Results: bulk modulus and band gap for crystals of space group C2/m

I used SIESTA with PBE to calculate the bulk modulus and band gap of the 12 crystals of space group C2/m in this table.

```
crystal	bulk modulus (GPa)	band gap (eV)
Sr2HfSnO6	147.5	3.55
Ba2LaNbO6	119.0	3.04
Li3Cu2Cl5	17.2	1.83
InCdS2Br	37.1	1.40
LiAg3I4	31.0	1.33
Li2Cu2AgCl5	18.1	1.23
MgS2	55.0	0.85
Mg	37.3	0.00
Na4PtRuSb4	30.3	0.00
Al2CuAg2	100.2	0.00
Ni2Cu3	167.3	0.00
Na6ZnCd2	16.7	0.00
```

Ni2Cu3 has the highest bulk modulus in the table, 167.3 GPa, and Na6ZnCd2 has the lowest bulk modulus, 16.7 GPa. I see no clear relation between band gap and bulk modulus in this table. Taking only the 3 crystals that contain lithium, I get a mean bulk modulus of 22.1 GPa, against 78.9 GPa for all other entries.